For this exercise we calculated the electron affinity, minimum direct gap and ionisation energy of 11 films that contain zinc with HSEsol, using the unnamed code, and collected the results in the table. Each crystal structure was first relaxed with PBEsol, and the calculations started from these geometries.

| crystal | crystal structure | film | electron affinity (eV) | minimum direct gap (eV) | ionisation energy (eV) |
|---|---|---|---|---|---|
| ScZnAlO4(11-20) | R3m | 8.0 Å | 2.23 | 4.8 | 6.95 |
| Mg2Zn3S5(11-20) | R3m | 7.7 Å | 3.03 | 3.9 | 6.93 |
| Mg2Zn2CdS5(11-20) | R3m | 5.9 Å | 3.12 | 3.6 | 6.72 |
| MgZn3O4(11-20) | R3m | 6.4 Å | 3.55 | 3.3 | 6.83 |
| BaSrZn2S2O2(010) | Amm2 | 5.8 Å | 2.31 | 3.2 | 5.48 |
| ZnO(100) | – | 11 Å, Zn at the surface | 4.16 | 2.6 | 6.74 |
| Zn5TeSe4(100) | I-4m2 | 6.1 Å | 3.51 | 2.5 | 5.86 |
| Zn3Hg2S5(11-20) | R3m | 7.8 Å | 4.10 | 2.4 | 6.50 |
| Zn5Se2S3(100) | C2 | 17.3 Å | 4.09 | 2.3 | 6.36 |
| Zn3CdO4(100) | – | 11 Å, Cd at the surface | 4.43 | 2.1 | 6.55 |
| Mg3ZnO4(11-20) | R-3m | 4.5 Å | 3.05 | 2.1 | 5.15 |

Crystals with a higher ionisation energy mostly have a larger minimum direct gap as well, although this is a tendency rather than a strict rule. The tendency does not hold for Zn3CdO4(100) and BaSrZn2S2O2(010). The ionisation energy of Zn3CdO4(100) is higher, 6.55 eV against 5.48 eV, but its minimum direct gap, 2.1 eV, is smaller than that of BaSrZn2S2O2(010), 3.2 eV.